The following table gives substitution energy and distance to the site's neighbours for 9 point defects in crystals that contain tin. These are calculated values, obtained with UPET at the PET-MAD-S 1.6 level.

```
crystal    crystal structure                                                             defect  substitution energy (eV)  mean distance to neighbours (Å)
Au5Sn                    R32                                         Sb-doped, cell of 24 atoms                     0.622                             3.05
Sn                  P6_3/mmc                                         As-doped, cell of 36 atoms                     0.229                             2.77
BeSnAs2                  R3m                                         In-doped, cell of 28 atoms                    -0.228                             2.61
SiGe2Sn                P-4m2                                         In-doped, cell of 32 atoms                     0.021                             2.60
Si3Sn                     R3                                         Al-doped, cell of 24 atoms                     0.173                             2.53
Si3Ge4Sn                Amm2  Ga-doped, −2% biaxial strain in the (001) plane, cell of 32 atoms                    -0.615                             2.41
Si2Sn                  P-3m1                                          B-doped, cell of 24 atoms                     0.434                             2.23
Si3Ge3SnC               Pmm2                                          N-doped, cell of 32 atoms                    -1.515                             2.15
Cu4SnN4                P-43m                                          C-doped, cell of 36 atoms                     1.056                             2.03
```

No clear trend links substitution energy with distance to the site's neighbours across these crystals.

Energies are for neutral defects, referenced to the pure elements as the source and sink of atoms.